**Results for films with (111) faces: ionisation energy, minimum direct gap and electron affinity**

We calculated the ionisation energy, minimum direct gap and electron affinity of 11 films with (111) faces with r2SCAN, running VASP, and the values are set out in the table below. All structures used here had first been relaxed with PBEsol.

\begin{tabular}{lrrrrr}
\hline
crystal & crystal structure & film & ionisation energy (eV) & minimum direct gap (eV) & electron affinity (eV) \\
\hline
Mg2Si(111) & antifluorite & 18.3 Å & 3.327 & 1.45 & 2.7 \\
C(111) & diamond & 18.5 Å, H-capped & 3.476 & 3.02 & 0.5 \\
Ca2OsH6(111) & Fm-3m & 12.4 Å & 3.920 & 3.13 & 0.8 \\
Cu2O(111) & Pn-3m & 9.8 Å & 4.859 & 0.74 & 4.1 \\
Si(111) & diamond & 18.8 Å, H-capped & 4.878 & 1.98 & 3.8 \\
Cs2SnI6(111) & Fm-3m & 13.3 Å & 5.867 & 0.57 & 5.3 \\
Cs2GeCl6(111) & Fm-3m & 17.7 Å & 6.872 & 2.70 & 4.2 \\
CaICl(111) & – & 8 Å, I at the surface & 7.431 & 4.96 & 2.7 \\
SrF2(111) & fluorite & 16.6 Å & 8.150 & 7.39 & 0.8 \\
CaF2(111) & fluorite & 12.5 Å & 8.511 & 7.85 & 0.9 \\
Sr3Cl2F4(111) & – & 10 Å, Cl at the surface & 8.999 & 5.97 & 3.0 \\
\hline
\end{tabular}

Among the crystals of the table, CaF2(111) had the largest minimum direct gap, at 7.85 eV, and Cs2SnI6(111) the smallest, at 0.57 eV. In most cases, a crystal with a larger minimum direct gap than another also had a higher ionisation energy. This did not hold for C(111) and Cs2SnI6(111). The minimum direct gap of C(111) was larger (3.02 eV against 0.57 eV), while its ionisation energy was lower (3.476 eV against 5.867 eV). Similarly, Ca2OsH6(111) showed a larger minimum direct gap than Si(111) (3.13 eV and 1.98 eV, respectively) and nevertheless an ionisation energy that was lower (3.920 eV and 4.878 eV). The 3 crystals that contain fluorine had a mean minimum direct gap of 7.07 eV, the others one of 2.32 eV.